Computed work function and surface energy of films with (100) faces that contain lead

For 10 films with (100) faces that contain lead, work function and surface energy were calculated with PBE in the unnamed plane-wave code. The table sums up what came out.

| crystal | crystal structure | film | work function (eV) | surface energy (J/m²) |
|---|---|---|---|---|
| YScPb(100) | I4/mmm | 4.5 Å | 3.31 | 1.072 |
| SrNb2PbO6(100) | I-42m | 5.7 Å | 2.92 | 0.813 |
| Si2Ge3Sn6Pb(100) | C2 | 19.9 Å | 4.44 | 0.707 |
| SiGe2Pb(100) | Pmn2_1 | 10.5 Å | 4.53 | 0.645 |
| Si4Ge5Pb(100) | I-4m2 | 4.1 Å | 4.24 | 0.631 |
| SnPb4S5(100) | I4/mmm | 6.3 Å | 3.89 | 0.502 |
| Sr4PdPb(100) | Pmn2_1 | 10.7 Å | 2.59 | 0.418 |
| ZnCu2PbS4(100) | I-4 | 8.3 Å | 4.57 | 0.350 |
| NiPb3P4(100) | I-42m | 14.8 Å | 4.23 | 0.228 |
| GePb2(100) | I-4m2 | 4.7 Å | 3.85 | 0.179 |

The largest work function in the table belongs to ZnCu2PbS4(100), at 4.57 eV, and the smallest to Sr4PdPb(100), at 2.59 eV. There is no obvious pattern connecting work function with surface energy in the table. Crystals that contain silicon (3 of them) average 4.40 eV in work function, compared with 3.62 eV for the remainder. Look at Si4Ge5Pb(100) and NiPb3P4(100): with work function at 4.24 eV and 4.23 eV they are close, yet the surface energy is 0.631 J/m² for one and 0.228 J/m² for the other.